Surface energy, mean nearest-neighbour distance, electron affinity and minimum direct gap for a set of films with (100) faces

For 11 films with (100) faces, the table gives surface energy, mean nearest-neighbour distance, electron affinity and minimum direct gap. The values come from LDA calculations run in Quantum ESPRESSO.

| crystal | crystal structure | film | surface energy (J/m²) | mean nearest-neighbour distance (Å) | electron affinity (eV) | minimum direct gap (eV) |
|---|---|---|---|---|---|---|
| HfTiO4(100) | P-42_1m | 9.3 Å | 1.311 | 1.87 | 4.836 | 3.04 |
| SiGeO4(100) | Pmn2_1 | 5.5 Å | 1.523 | 1.70 | 5.311 | 3.03 |
| Al2O3(100) | C2/m | 5.7 Å | 0.857 | 1.78 | 2.890 | 4.44 |
| Cd2SeS(100) | Pmn2_1 | 6.3 Å | 0.462 | 2.48 | 4.322 | 1.79 |
| GaIn2P3(100) | Imm2 | 6.0 Å | 0.879 | 2.39 | 5.002 | 0.88 |
| SiO2(100) | P4_12_12 | 4.9 Å | 0.815 | 1.62 | 3.029 | 5.87 |
| ZnHgF4(100) | Cmmm | 3.5 Å | 0.562 | 2.08 | 6.677 | 0.70 |
| Li2HfO3(100) | C2/m | 9.3 Å | 0.722 | 1.99 | 2.072 | 4.73 |
| ZrTiO4(100) | P2_1 | 4.8 Å | 1.467 | 1.90 | 4.811 | 2.88 |
| Sr2HfTiO6(100) | I4/m | 11.1 Å | 1.371 | 2.03 | 3.466 | 3.10 |
| Ga2O3(100) | C2/m | 17.7 Å | 0.748 | 1.85 | 4.911 | 2.40 |

At the top of the range in minimum direct gap stands SiO2(100) with 5.87 eV. At the bottom stands ZnHgF4(100) with 0.70 eV. As a rule, the entries with a larger minimum direct gap are those with a smaller electron affinity.

Compare SiGeO4(100) with Cd2SeS(100). SiGeO4(100) has the larger minimum direct gap, 3.03 eV against 1.79 eV, and still its electron affinity of 5.311 eV is larger than the 4.322 eV of Cd2SeS(100). A mean minimum direct gap of 3.69 eV holds for the 8 crystals that contain oxygen, against 1.12 eV for the rest.